The following table covers 6 crystals of the CsCl type that contain nickel. It shows their calculated elastic constant C11, lattice parameter a, shear modulus and Debye temperature, obtained with PET-OMat-S in UPET 0.3.1.

| crystal | C11 (GPa) | a (Å) | shear modulus (GPa) | elastic Debye temperature (K) |
|---|---|---|---|---|
| ZrNi | 143.1 | 3.21 | 18 | 206.95 |
| TiNi | 179.0 | 3.00 | 33 | 316.03 |
| InNi | 142.0 | 3.15 | 39 | 274.61 |
| NiB | 316.3 | 2.51 | 45 | 423.63 |
| AlNi | 204.5 | 2.89 | 73 | 511.39 |
| BeNi | 240.9 | 2.60 | 87 | 594.60 |

The shear modulus is highest for BeNi (87 GPa) and lowest for ZrNi (18 GPa). For most crystals here, the Debye temperature and the shear modulus change in the same direction. A higher Debye temperature usually comes with a higher shear modulus. The tendency does not hold everywhere. Take TiNi and InNi. The Debye temperature of TiNi is 316.03 K and that of InNi is 274.61 K, so TiNi has the higher Debye temperature. Even so, the shear modulus of TiNi is lower than that of InNi, 33 GPa compared with 39 GPa.